**Computed densities of states near the Fermi level of crystals that contain tin**

The following table gives calculated densities of states near the Fermi level for 12 crystals that contain tin. The calculations used LDA (VWN) as implemented in FLEUR MaX-R8.1. A relaxation with r2SCAN preceded these calculations and supplied the crystal structures. Unlike the other columns, the mean atomic mass derives from the formula rather than from the calculations.

| crystal | structure | mean atomic mass (u) | DOS within 0.2 eV of the Fermi level (states/eV per atom) |
|---|---|---|---|
| Cu2AgSn | R-3m | 88.4 | 0.237 |
| MgSn2As2 | R-3m | 82.3 | 0.266 |
| MgSn2Sb2 | R-3m | 101.0 | 0.283 |
| Cu2AuSn | P4/mmm | 110.7 | 0.305 |
| Au7Sn | Fm-3m | 187.2 | 0.309 |
| InCu2Sn | Cmmm | 90.2 | 0.339 |
| CuAu3Sn4 | P2/m | 141.2 | 0.342 |
| MgSn2Bi2 | R-3m | 135.9 | 0.348 |
| Cd7Sn | P4/mmm | 113.2 | 0.381 |
| Ba3Al2Sn2 | Immm | 100.5 | 0.391 |
| Ni3Cu3Sn2 | R3m | 75.5 | 0.454 |
| Nb3Sn | Pm-3n | 99.4 | 1.535 |

No consistent trend connects the mean atomic mass with the density of states near the Fermi level in this table. MgSn2Sb2 and Nb3Sn have nearly the same mean atomic mass (101.0 u and 99.4 u) but clearly different values of the density of states near the Fermi level, at 0.283 states/eV per atom and 1.535 states/eV per atom.